Below, 6 point defects in crystals that contain indium are listed together with their distance to the site's neighbours, substitution energy, change in volume per atom and density of states near the Fermi level. All values were obtained from calculations with PBEsol in VASP 6.6.1.

```
crystal     crystal structure                      defect  mean distance to neighbours (Å)  substitution energy (eV)  change in volume (%)  DOS within 0.4 eV of the Fermi level (states/eV per atom)
AlInSbN                   R3m  Se-doped, cell of 28 atoms                           2.5730                    -1.577                  -0.9                                                        0.2
Li2Ga2InAs               P3m1  Ge-doped, cell of 36 atoms                           2.7262                     0.228                   0.1                                                        0.3
Na3In2Ag                Fd-3m  Zn-doped, cell of 24 atoms                           2.8986                     0.233                  -0.2                                                        0.3
InAgSe2                  R-3m  Sn-doped, cell of 28 atoms                           2.8258                    -0.017                   0.4                                                        0.4
GaInTe2                  R-3m  Pd-doped, cell of 28 atoms                           2.8009                    -0.288                  -2.9                                                        0.4
In2Pt8As               P4/mmm  Pb-doped, cell of 44 atoms                           2.8697                     1.193                   0.5                                                        0.4
```

The largest distance to the site's neighbours in the table is found for Zn-doped Na3In2Ag (2.8986 Å), the smallest for Se-doped AlInSbN (2.5730 Å). In most cases, the substitution energy is higher where the distance to the site's neighbours is larger. An exception is formed by Zn-doped Na3In2Ag and Pb-doped In2Pt8As: Zn-doped Na3In2Ag has the larger distance to the site's neighbours (2.8986 Å against 2.8697 Å), yet its substitution energy is lower (0.233 eV against 1.193 eV).

All defects are taken as neutral. Their energies are given for atoms exchanged with the pure elements.